## Results for crystals that contain oxygen: elastic constant C13, density and volume per atom

Calculated elastic constant C13, density and volume per atom for 11 crystals that contain oxygen are tabulated here. Method: MACE-MPA-0, program: MACE 0.3.16.

| crystal | C13 (GPa) | density (g/cm³) | volume per atom (Å³) |
|---|---|---|---|
| VSiO4 (I4_1md) | 176.11 | 4.33 | 9.135 |
| NbVO4 (P-42_1m) | 139.01 | 4.94 | 11.655 |
| ScTi2FeO6 (R3) | 122.91 | 4.38 | 11.101 |
| TiAlBi2O6 (P4/mmm) | 117.99 | 8.31 | 11.761 |
| MgHfO3 (R3c) | 101.89 | 7.15 | 11.652 |
| SnSbO4 (I-4m2) | 101.40 | 5.64 | 14.928 |
| ZrSi2GeO8 (I-42m) | 97.02 | 4.69 | 10.266 |
| ZnCuO2 (P3m1) | 96.81 | 5.54 | 12.060 |
| Ba2NbAsO6 (P4/mmm) | 75.61 | 6.08 | 14.695 |
| Cu2SeO (P-4m2) | 64.45 | 6.00 | 15.364 |
| CaZrMoO6 (P312) | 46.07 | 4.23 | 14.105 |

Of all entries, VSiO4 has the highest elastic constant C13 at 176.11 GPa, while CaZrMoO6 has the lowest at 46.07 GPa. The volume per atom tends to fall as the elastic constant C13 rises, with some exceptions. NbVO4 and ZrSi2GeO8 run against this: NbVO4 has the higher elastic constant C13 (139.01 GPa against 97.02 GPa), yet its volume per atom is larger, 11.655 Å³ against 10.266 Å³. ZnCuO2 and SnSbO4 give one more exception. Although the elastic constant C13 of SnSbO4 is higher (101.40 GPa compared with 96.81 GPa), the volume per atom of SnSbO4 is larger: 14.928 Å³ compared with 12.060 Å³ for ZnCuO2. MgHfO3 and SnSbO4 have nearly the same elastic constant C13 (101.89 GPa and 101.40 GPa), but their volume per atom differs clearly: 11.652 Å³ against 14.928 Å³.

These calculations do not show whether all of these crystals can be made, and some exist only on paper.